Here are 11 point defects in crystals that contain gallium. For each one we give the maximum atomic spin moment and maximum gap near the Fermi level, calculated with PW91 in SIESTA. The geometry of each crystal was relaxed earlier, using PBEsol.

```
crystal       crystal structure                                                                defect  max. spin moment of an atom (μB)  max. gap near the Fermi level (eV)
AlGa3O6                      Cm                            Ga vacancy (site 3 of 3), cell of 29 atoms                              0.74                               2.458
ScGaIn2O6                    R3                            In vacancy (site 2 of 2), cell of 39 atoms                              0.45                               2.385
GaS                           –                                     Cd-doped, sheet, cell of 36 atoms                              0.23                               2.015
Sc2Zn2GaInO8                 Cm                            Sc vacancy (site 2 of 2), cell of 27 atoms                              0.39                               1.825
AlGa2InO6                    Cm                            Ga vacancy (6-fold site), cell of 29 atoms                              0.63                               1.571
AlGa2N3                      Cm                                     Al interstitial, cell of 37 atoms                              0.32                               1.251
Al2GaInO6                    Cm                                            Pb-doped, cell of 40 atoms                              0.26                               1.022
GaTe                          –                            Ga-on-Te antisite, sheet, cell of 36 atoms                              0.25                               0.875
ZnGa2O4                  spinel                                            Au-doped, cell of 28 atoms                              0.48                               0.830
MgGaInO4                    R3m                                                                 25% N                              0.79                               0.574
GaAlP2                      R3m  Sn-doped, +4.5% biaxial strain in the (0001) plane, cell of 28 atoms                              0.25                               0.369
```

Of all crystals here, MgGaInO4 with 25% N has the largest maximum atomic spin moment: 0.79 μB. Cd-doped GaS has the smallest maximum atomic spin moment: 0.23 μB. There is no clear link between the maximum atomic spin moment and the maximum gap near the Fermi level here.